Table 1 lists the mean nearest-neighbour distance and surface energy of 9 films with (010) faces, calculated at the PET-OMat-S level with UPET.

| crystal | crystal structure | film | mean nearest-neighbour distance (Å) | surface energy (J/m²) |
|---|---|---|---|---|
| Ba2InBi(010) | Amm2 | 5.3 Å | 3.294 | 0.41 |
| W5Mo(010) | Cmmm | 9.0 Å | 2.679 | 3.11 |
| Mg4Te3Se(010) | Cm | 11.3 Å | 2.677 | 0.28 |
| TiGe2(010) | Immm | 3.5 Å | 2.633 | 1.03 |
| TiNbGe4(010) | Amm2 | 5.6 Å | 2.626 | 1.43 |
| MgCd3Se2S2(010) | Cm | 4.2 Å | 2.478 | 0.28 |
| Al2GaAs2P(010) | Imm2 | 18.0 Å | 2.411 | 0.73 |
| GaCoCuAs(010) | Pmn2_1 | 17.3 Å | 2.383 | 1.38 |
| NiIrSiGe(010) | Pmc2_1 | 5.9 Å | 2.319 | 2.30 |

No clear relation between surface energy and mean nearest-neighbour distance is apparent in this table. Of all entries, Ba2InBi(010) has the largest mean nearest-neighbour distance (3.294 Å) and NiIrSiGe(010) the smallest (2.319 Å).